For 17 crystals that contain nitrogen, the table gives birefringence, static permittivity and band gap as calculated with LDA in VASP 6.6.1. The mean atomic mass is not a result of the calculations but follows directly from the formula.

```
crystal            birefringence, extraordinary less ordinary index  static relative permittivity  band gap (eV)  mean atomic mass (u)
BN (wurtzite)                                                  0.04                           6.7            4.9                 12.41
BN (zinc blende)                                               0.00                           6.7            4.4                 12.41
AlN (wurtzite)                                                 0.05                           8.4            4.4                 20.49
AlN (zinc blende)                                              0.00                           8.3            3.2                 20.49
AlBN2 (P-4m2)                                                  0.01                           9.9            3.0                 16.45
Si2GeN4 (R3m)                                                  0.03                          13.0            2.6                 26.40
SiGe5N8 (I-4)                                                  0.00                          11.2            2.5                 35.95
HfSi2N4 (R3m)                                                  0.16                          22.4            2.3                 41.53
Al2GaInN4 (I-4)                                               -0.02                           9.7            2.2                 36.82
AgPN2 (I-42d)                                                 -0.07                          11.2            2.1                 41.71
GaN (wurtzite)                                                 0.04                           9.9            2.1                 41.87
GaN (zinc blende)                                              0.00                          10.0            1.9                 41.87
YAlN2 (P3m1)                                                  -0.14                          12.1            1.9                 35.98
CuPN2 (I-42d)                                                 -0.03                          10.7            1.9                 30.63
ScAlInN3 (P3m1)                                               -0.02                          32.4            1.6                 38.13
GaN (NiAs type)                                                0.12                          47.4            1.2                 41.87
GaN (rock salt)                                                0.00                          49.7            0.6                 41.87
```

Replacing one element by the next heavier member of its group, as in BN (wurtzite) 6.7, AlN (wurtzite) 8.4, GaN (wurtzite) 9.9, raises the static permittivity at every step. The band gap and the static permittivity tend to move in opposite directions: a crystal whose band gap is larger usually has a lower static permittivity.

Against the trend, the static permittivity of Si2GeN4 (13.0) is higher than that of GaN (zinc blende) (10.0), even though the band gap of Si2GeN4 is larger, 2.6 eV against 1.9 eV. On average, the static permittivity is 25.3 for the 5 crystals that contain gallium and 12.8 for the others.